The table lists the longitudinal speed of sound and Debye temperature of 11 crystals that contain titanium. All values were calculated with SevenNet-l3i5 in SevenNet.

```
crystal,longitudinal speed of sound (km/s),elastic Debye temperature (K)
Ti2GeO6 (C2),3.742,306
TiBiO3 (R3m),4.235,316
TiTa3Al2C2 (P3m1),5.237,375
Ti2MnRu (P4/mmm),5.447,289
LuScTi2O7 (C2/m),6.397,429
Ba2TiNbO6 (P4/mmm),6.615,514
TiF2 (fluorite),6.690,466
HfTiTa4Nb2C8 (P-1),6.771,567
Ba2ZrTiO6 (P4/mmm),6.863,540
TiRuCN (P4/mmm),7.156,471
Ca2Ti2O5 (P4/mmm),7.438,578
```

- The Debye temperature ranges from 289 K for Ti2MnRu to 578 K for Ca2Ti2O5.
- Sort the crystals by longitudinal speed of sound. The Debye temperature then mostly grows as well. So a higher longitudinal speed of sound tends to mean a higher Debye temperature.
- Ti2MnRu has a higher longitudinal speed of sound than TiBiO3 (5.447 km/s against 4.235 km/s). Yet its Debye temperature is lower: 289 K against 316 K.